**Table of minimum direct gap and Debye temperature for crystals that contain oxygen**

For each of 6 crystals that contain oxygen, the table gives minimum direct gap and Debye temperature. The values come from calculations with r2SCAN+rVV10, carried out in the unnamed code.

\begin{tabular}{lrr}
\hline
crystal & minimum direct gap (eV) & elastic Debye temperature (K) \\
\hline
Ba2TiPbO6 (Fm-3m) & 2.095 & 484.5 \\
TaAlPb2O6 (Fm-3m) & 3.165 & 468.6 \\
Lu2Hf2O7 (Fd-3m) & 3.108 & 463.6 \\
ZnO (wurtzite) & 1.192 & 390.5 \\
ZnO (zinc blende) & 1.085 & 385.8 \\
ZnO (P4\_2/mnm) & 1.161 & 354.8 \\
\hline
\end{tabular}

The table shows a tendency for the minimum direct gap to be larger in crystals whose Debye temperature is higher. An exception is Ba2TiPbO6: its Debye temperature is higher than that of TaAlPb2O6 (484.5 K against 468.6 K), but its minimum direct gap is smaller (2.095 eV against 3.165 eV). The 3 crystals that contain zinc have a mean minimum direct gap of 1.146 eV, the remaining ones a mean of 2.789 eV.